The elastic constant C44 and Poisson's ratio listed here for 17 crystals of space group I4/mmm are calculated values (PET-OMat-S, UPET 0.3.1).

| crystal | C44 (GPa) | Poisson's ratio |
|---|---|---|
| GdV2Ge2 | 85.58 | 0.311 |
| TaNbGe | 27.08 | 0.407 |
| Co2NiCu | 113.08 | 0.326 |
| CrCd2O4 | 58.83 | 0.358 |
| Ti2NiSi6 | 104.75 | 0.230 |
| V3Cu2 | 48.07 | 0.344 |
| Ti2NbN3 | 99.08 | 0.289 |
| TaAl2Ag | 34.94 | 0.339 |
| MgPb2Te2Se | 13.43 | 0.239 |
| Li2YB2C | 26.07 | 0.295 |
| TaGa3 | 66.82 | 0.262 |
| Zr2Nb3N5 | 60.14 | 0.331 |
| LaMn4Ga8 | 47.06 | 0.232 |
| GaRu3 | 102.72 | 0.370 |
| Na5Sr2Bi3 | 11.20 | 0.264 |
| Li3BrCl2 | 22.47 | 0.238 |
| Ni2PdPt | 109.53 | 0.327 |

TaNbGe has the highest Poisson's ratio in the table (0.407), and Ti2NiSi6 has the lowest Poisson's ratio (0.230). Here the Poisson's ratio gives no clear indication of the elastic constant C44. If the table is split, the 3 crystals that contain niobium come to a mean Poisson's ratio of 0.342, the rest to 0.295. Although Zr2Nb3N5 and Ni2PdPt almost match in Poisson's ratio, at 0.331 and 0.327, their elastic constants C44 differ clearly, at 60.14 GPa and 109.53 GPa.